**Formation energy, mean nearest-neighbour distance and density of crystals that contain zirconium**

Calculations with MACE-MPA-0, run in MACE 0.3.16, gave the formation energy, mean nearest-neighbour distance and density of 15 crystals that contain zirconium, which are listed in the table.

| crystal | structure | formation energy (eV/atom) | mean nearest-neighbour distance (Å) | density (g/cm³) |
|---|---|---|---|---|
| Ba7CaZr8O24 | Pm-3m | -3.360 | 2.2942 | 5.7 |
| ZrTiO4 | I-4m2 | -3.325 | 2.0138 | 4.2 |
| NaLaZr2O6 | Cmmm | -3.244 | 2.1987 | 5.2 |
| CaZrAl2O6 | P4/mmm | -3.034 | 1.9821 | 4.7 |
| Sr2ZrSnO6 | P4mm | -2.846 | 2.2115 | 5.6 |
| Sr2ZrTi2SnPb2O12 | I4mm | -2.667 | 2.1049 | 6.7 |
| YZrNO2 | Pmma | -2.495 | 2.1124 | 5.3 |
| Zr2InTlO6 | Amm2 | -2.386 | 2.0754 | 4.7 |
| Mg2ZrPbO6 | Fm-3m | -1.784 | 2.2341 | 5.1 |
| ZrTiNbN3 | P3m1 | -1.481 | 2.1927 | 6.9 |
| ZrTiN | Pmn2_1 | -1.238 | 2.1494 | 5.9 |
| Zr3HfC4 | Cmmm | -0.914 | 2.3471 | 7.9 |
| ZrTaC2 | C2/m | -0.807 | 2.2603 | 10.2 |
| ZrMo2N3 | Cmc2_1 | -0.692 | 2.1747 | 8.2 |
| ZrTiMoC | P6_3mc | -0.289 | 2.3326 | 6.8 |

On the whole, the density was higher where the formation energy was higher, although the tendency was not strict. The tendency did not hold for Zr2InTlO6 and Ba7CaZr8O24. Although the formation energy of Zr2InTlO6 was higher (-2.386 eV/atom, compared with -3.360 eV/atom), its density came out lower (4.7 g/cm³, compared with 5.7 g/cm³).

The formation energy ranged from -3.360 eV/atom for Ba7CaZr8O24 to -0.289 eV/atom for ZrTiMoC, so these two crystals had the lowest and the highest formation energy in the set. Averaged over the 9 crystals that contain oxygen, the formation energy was -2.793 eV/atom. For the other crystals, the mean was -0.903 eV/atom.